## Table of mean nearest-neighbour distance and surface energy for films with (010) faces that contain tellurium

Listed here are the mean nearest-neighbour distance and surface energy of 11 films with (010) faces that contain tellurium, each value calculated with SevenNet-0 in SevenNet 0.13.0.

| crystal | crystal structure | film | mean nearest-neighbour distance (Å) | surface energy (J/m²) |
|---|---|---|---|---|
| FeTe2(010) | Pnnm | 15.6 Å | 2.52 | 0.57 |
| GaInTeS2(010) | Imm2 | 15.0 Å | 2.42 | 0.32 |
| Ge6TeSe5(010) | Cm | 5.9 Å | 2.51 | 0.26 |
| Zn5HgTe6(010) | Cm | 6.5 Å | 2.64 | 0.22 |
| InTe(010) | C2/m | 6.7 Å | 2.96 | 0.22 |
| Cd5Te4Se(010) | R3m | 9.3 Å | 2.76 | 0.16 |
| Pb5Te3Se2(010) | C2/m | 9.5 Å | 3.10 | 0.15 |
| Zn2CrTe3(010) | Imm2 | 6.6 Å | 2.64 | 0.15 |
| GeSn2Te2Se(010) | P2_1/m | 4.3 Å | 2.80 | 0.11 |
| Ge2Sb2Te5(010) | Cm | 9.0 Å | 2.82 | 0.09 |
| Te(010) | Pm-3m | 11.4 Å | 3.07 | 0.07 |

As a rule, the surface energy falls as the mean nearest-neighbour distance rises in this table, though not in every case. The tendency does not hold for InTe(010) and Zn2CrTe3(010). The mean nearest-neighbour distance of InTe(010) is larger (2.96 Å against 2.64 Å), but its surface energy (0.22 J/m²) is higher than that of Zn2CrTe3(010) (0.15 J/m²).

Compared with Ge2Sb2Te5(010), Pb5Te3Se2(010) is also out of line. Its mean nearest-neighbour distance is larger (3.10 Å against 2.82 Å), whereas its surface energy is higher (0.15 J/m² against 0.09 J/m²). The mean nearest-neighbour distance of Pb5Te3Se2(010), 3.10 Å, is the largest in the table, and that of GaInTeS2(010), 2.42 Å, is the smallest.